# Point defects in crystals that contain zirconium and their maximum atomic spin moment and gap between filled and empty levels

Each row of the table is one of 6 point defects in crystals that contain zirconium. The columns give the maximum atomic spin moment and gap between filled and empty levels from rSCAN calculations. VASP 6.6.1 was used for all of them. The atomic positions and cells had already been relaxed with PBE.

```
crystal      crystal structure                                      defect  max. spin moment of an atom (μB)  gap between filled and empty levels (eV)
ZrHfGe2O8                  I-4                  Ga-doped, cell of 24 atoms                             0.110                                      0.00
ZrO2                  P4_2/nmc                  Bi-doped, cell of 24 atoms                             0.131                                      0.38
Zr3HfO8                   Pmm2                  Sb-doped, cell of 24 atoms                             0.249                                      0.25
Zr3Hf2O10               I4/mmm                                       10% N                             0.467                                      0.00
ZrHf3O8                   Pmm2  Hf vacancy (site 1 of 2), cell of 23 atoms                             0.868                                      0.35
Zr4Co4BiSb3              P-43m         Zr-on-Co antisite, cell of 24 atoms                             1.251                                      0.29
```

The maximum atomic spin moment and the gap between filled and empty levels show no clear relation in this table. Of all crystals in the table, the Zr-on-Co antisite in Zr4Co4BiSb3 has the largest maximum atomic spin moment, at 1.251 μB. The smallest maximum atomic spin moment belongs to Ga-doped ZrHfGe2O8, at 0.110 μB.